Films with (001) faces and their electron affinity, ionisation energy and surface energy

We ran PBE calculations in GPAW for 12 films with (001) faces. The table shows the resulting electron affinity, ionisation energy and surface energy.

| crystal | crystal structure | film | electron affinity (eV) | ionisation energy (eV) | surface energy (J/m²) |
|---|---|---|---|---|---|
| GeO2(001) | rutile | 7.3 Å | 6.612 | 7.03 | 2.1 |
| AlGaS3(001) | C2/m | 20.6 Å | 5.158 | 6.51 | 0.6 |
| TiO2(001) | P2_1/c | 7.5 Å | 4.798 | 7.64 | 0.5 |
| SiO2(001) | rutile | 6.7 Å | 4.711 | 6.91 | 2.7 |
| TaNO(001) | P2_1/c | 5.2 Å | 4.579 | 6.41 | 1.4 |
| ZnO(001) | rock salt | 10.8 Å | 4.503 | 5.18 | 0.6 |
| InAs(001) | Pa-3 | 11.3 Å | 4.412 | 4.75 | 0.3 |
| CdAs(001) | Pbca | 4.1 Å | 3.528 | 4.58 | 0.3 |
| PbCO3(001) | Pnma | 8.6 Å | 2.695 | 5.94 | 0.2 |
| CsGaS2(001) | C2/c | 16.6 Å | 2.582 | 5.25 | 0.4 |
| SnF2(001) | P4_12_12 | 10.7 Å | 2.044 | 5.31 | 0.2 |
| CsCl(001) | rock salt | 3.5 Å | 1.260 | 5.63 | 0.1 |

- SiO2(001) has the highest surface energy in the table, with 2.7 J/m². CsCl(001) has the lowest surface energy, with 0.1 J/m².
- As a rule, a higher surface energy comes with a larger electron affinity. There may be exceptions.
- The trend is not strict. For SiO2(001) the surface energy is 2.7 J/m², for AlGaS3(001) it is 0.6 J/m². So SiO2(001) has the higher surface energy. But the electron affinity of SiO2(001) (4.711 eV) is smaller than that of AlGaS3(001) (5.158 eV).
- Likewise, TaNO(001) does not follow the trend when set against TiO2(001). Its surface energy is higher (1.4 J/m² versus 0.5 J/m²). But its electron affinity is smaller (4.579 eV versus 4.798 eV).
- 6 crystals in the table contain oxygen. Their mean surface energy is 1.2 J/m². For the others, the mean is 0.3 J/m².